Films with (010) faces and their calculated mean nearest-neighbour distance, minimum direct gap and surface energy

The table gives the mean nearest-neighbour distance, minimum direct gap and surface energy calculated for 11 films with (010) faces. The calculations were performed with VASP at the PBE level.

```
crystal,crystal structure,film,mean nearest-neighbour distance (Å),minimum direct gap (eV),surface energy (J/m²)
Na2Te(010),Pnma,9.6 Å,3.0480,1.64,0.294
Pb3TeSe2(010),C2/m,13.4 Å,2.9498,0.76,0.250
CsRbAu2Se2(010),Amm2,10.8 Å,2.8158,1.53,0.136
Hg3TeSe2(010),Imm2,13.6 Å,2.6829,0.20,0.141
Ga2In3As5(010),Cm,6.4 Å,2.5429,0.77,0.502
Zn3CdHg2Se6(010),Cm,19.0 Å,2.5175,0.63,0.155
AlGaInAs3(010),Cm,6.2 Å,2.5054,0.92,0.592
Zn3Be3Se2S4(010),Cm,5.6 Å,2.1365,2.36,0.440
Sc5InN6(010),C2/m,9.7 Å,2.1279,0.96,2.543
HfO2(010),P2_1/c,10.4 Å,2.0323,1.79,2.455
Mg3CdO4(010),Cm,6.7 Å,1.9611,2.07,1.081
```

A tendency for the mean nearest-neighbour distance to be smaller in crystals whose surface energy is higher can be seen in the table. A deviation is observed for Na2Te(010) compared with Hg3TeSe2(010). Its surface energy is higher (0.294 J/m² against 0.141 J/m²), but its mean nearest-neighbour distance (3.0480 Å) is larger than that of Hg3TeSe2(010) (2.6829 Å).

The trend is not followed by Sc5InN6(010) and Mg3CdO4(010) either. With 2.543 J/m², Sc5InN6(010) has the higher surface energy of the two (compared with 1.081 J/m² for Mg3CdO4(010)), but its mean nearest-neighbour distance of 2.1279 Å is larger than that of Mg3CdO4(010), 1.9611 Å. The 5 crystals that contain selenium have a mean surface energy of 0.224 J/m², compared with 1.244 J/m² for the others. Among the crystals considered, Sc5InN6(010) has the highest surface energy, at 2.543 J/m², while the lowest surface energy, 0.136 J/m², is obtained for CsRbAu2Se2(010).